# Effective hole mass and density of crystals that contain bismuth

Listed here are 12 crystals that contain bismuth together with their effective hole mass and density, each obtained from a WC calculation in SIESTA 5.4.2.

```
crystal	structure	hole mass (mₑ)	density (g/cm³)
NaBiO2	R-3m	2.4	7.176
CuBiNF	P3m1	2.1	7.466
ScGa2BiO6	R3	2.0	7.059
GaIn2BiO6	R3	1.9	7.814
Rb2KBiF6	Fm-3m	1.8	4.117
ScAlGaBiO6	R3	1.6	6.764
GaBi3O6	R3	1.4	8.934
GaInBi2O6	P-6m2	1.3	7.898
K4CdBi2	R-3m	1.2	3.575
LiBiO2	R-3m	1.1	7.617
LiBeBi	P4/nmm	0.1	6.600
CaMg2Bi2	P-3m1	0.1	5.621
```

In this table, the density and the effective hole mass show no clear relation to each other.